# Band gap and formation energy across a set of crystals of three elements

For 9 crystals of three elements, the table gives band gap and formation energy as calculated with PBE in ABINIT 10.8.3. The mean atomic mass needs no calculation of the crystal, since the formula fixes it.

```
crystal           band gap (eV)  formation energy (eV/atom)  mean atomic mass (u)
Ge3Pb2C3 (P3m1)             0.0                      0.4576                 83.54
Al2Cu2Pt (R3m)              0.0                     −0.2637                 75.23
V4AlSe8 (F-43m)             0.0                     −0.7768                 66.35
GeSn5N8 (Pm)                0.2                      0.3052                 55.59
HfTiO4 (I4_1md)             2.4                     −3.2201                 48.39
AlGa4P5 (Imm2)              1.6                     −0.4710                 46.07
ZnGa2O4 (spinel)            2.3                     −1.7427                 38.40
K2Si3C (R32)                0.0                      0.4540                 29.08
Sc2Si2O7 (C2/m)             4.3                     −3.1458                 23.46
```

A tendency is clear: where the formation energy is higher, the band gap is mostly smaller. Against the trend, the band gap of GeSn5N8 (0.2 eV) is larger than that of V4AlSe8 (0.0 eV), even though the formation energy of GeSn5N8 is higher, 0.3052 eV/atom against −0.7768 eV/atom. For the 3 crystals that contain oxygen, the mean band gap comes to 3.0 eV. The other crystals give a mean of 0.3 eV.